Point defects in crystals that contain germanium: change in volume per atom and density of states near the Fermi level

The change in volume per atom and density of states near the Fermi level below are computed values. We got them with r2SCAN+rVV10 in VASP, for 7 point defects in crystals that contain germanium.

| crystal | crystal structure | defect | change in volume (%) | DOS within 0.4 eV of the Fermi level (states/eV per atom) |
|---|---|---|---|---|
| HfGe | P-3m1 | 25% As | 0.064 | 0.65 |
| LaAl2Ge2 | P-3m1 | Lu-doped, cell of 30 atoms | -1.712 | 0.33 |
| Ge2Sb2Te5 | P-3m1 | Au-doped, cell of 36 atoms | -0.430 | 0.20 |
| GeSn | Pm | 25% P | -1.844 | 0.17 |
| SiGe2C | Cm | 25% Ga | -2.812 | 0.12 |
| Si2GeC | P3m1 | As-doped, cell of 32 atoms | 4.579 | 0.12 |
| LiAlGe | half-Heusler | Sb-doped, cell of 48 atoms | 1.215 | 0.09 |

Sort by the change in volume per atom and look at the density of states near the Fermi level. It jumps around. No clear relation. The density of states near the Fermi level runs from 0.09 states/eV per atom for Sb-doped LiAlGe up to 0.65 states/eV per atom for HfGe with 25% As.